Table of density of states near the Fermi level, outward shift of the neighbours and maximum shift of a host atom for point defects in crystals that contain nitrogen

This table holds calculated values of the density of states near the Fermi level, outward shift of the neighbours and maximum shift of a host atom for 13 point defects in crystals that contain nitrogen. All calculations used PBEsol and were run in VASP.

| crystal | crystal structure | defect | DOS within 0.4 eV of the Fermi level (states/eV per atom) | mean outward shift of neighbours (Å) | max. shift of a host atom (Å) |
|---|---|---|---|---|---|
| Nb2N | P-31m | Nb vacancy, cell of 26 atoms | 0.4 | 0.04 | 0.1 |
| ZrHfCN | P3m1 | N vacancy, cell of 35 atoms | 0.3 | 0.06 | 0.1 |
| TaNb3N4 | Pmm2 | N vacancy (next to 5 Nb and 1 Ta), cell of 31 atoms | 0.3 | 0.01 | 0.0 |
| Zr4CN | Cmmm | C vacancy, cell of 23 atoms | 0.7 | 0.03 | 0.1 |
| W2MoN3 | P-6m2 | Mo vacancy, cell of 23 atoms | 0.5 | 0.02 | 0.1 |
| ScN | rock salt | N vacancy, cell of 53 atoms | 0.1 | 0.08 | 0.1 |
| AlIn2Sb2N | P3m1 | In vacancy (3-fold site), cell of 23 atoms | 0.3 | 0.38 | 1.0 |
| Ba3LiN | P6_3/mmc | N vacancy, cell of 29 atoms | 1.0 | 0.20 | 0.2 |
| Sc4C3N | Pm-3m | C vacancy, cell of 31 atoms | 0.5 | 0.11 | 0.1 |
| AlGa3AsN3 | P3m1 | Ga vacancy (next to 4 N), cell of 31 atoms | 0.1 | 0.14 | 0.6 |
| Zr2Hf2CN3 | R-3m | N vacancy (next to 6 Zr), cell of 31 atoms | 0.3 | 0.06 | 0.1 |
| AlGaAsN | P3m1 | As-on-Ga antisite, cell of 36 atoms | 0.1 | 0.43 | 0.4 |
| MoN | P6_3/mmc | N vacancy, cell of 31 atoms | 0.4 | 0.00 | 0.1 |

As a rule, the maximum shift of a host atom tends to be larger where the outward shift of the neighbours is larger. Compare the N vacancy in TaNb3N4 and the N vacancy in MoN: the N vacancy in TaNb3N4 has a larger outward shift of the neighbours, 0.01 Å against 0.00 Å, and still its maximum shift of a host atom of 0.0 Å is smaller than the 0.1 Å of the N vacancy in MoN.